Crystals of three elements: density of states near the Fermi level and formation energy

Here are 12 crystals of three elements with their density of states near the Fermi level and formation energy. The values come from PBE calculations run in SIESTA 5.4.2.

```
crystal                DOS within 0.2 eV of the Fermi level (states/eV per atom)  formation energy (eV/atom)
AgPtRu3 (R3m)                                                                1.1                       0.229
Ir7SiGe (P3m1)                                                               1.0                       0.096
Fe2CoPt (Cmmm)                                                               1.0                      −0.082
HfNbNi6 (P-6m2)                                                              0.6                      −0.402
GaInP2 (R-3m)                                                                0.6                      −0.001
TaAlAs (C2)                                                                  0.5                      −0.215
ZrTaSi2 (Pmc2_1)                                                             0.4                      −0.665
ZnAlPd (half-Heusler)                                                        0.4                      −0.436
Zr3Ti2N5 (I4/mmm)                                                            0.4                      −1.897
TaFeN2 (P-6m2)                                                               0.4                      −0.672
Au4PbBi (F-43m)                                                              0.3                      −0.070
LaIrSi3 (I4mm)                                                               0.3                      −0.842
```

Density of states near the Fermi level and formation energy tend to move together here. The crystals with a higher density of states near the Fermi level mostly show a higher formation energy. HfNbNi6 and Au4PbBi go against this. HfNbNi6 has the higher density of states near the Fermi level of the two (0.6 states/eV per atom against 0.3 states/eV per atom), yet its formation energy is lower: −0.402 eV/atom against −0.070 eV/atom. Of all the crystals here, Zr3Ti2N5 has the lowest formation energy, −1.897 eV/atom, and AgPtRu3 the highest, 0.229 eV/atom.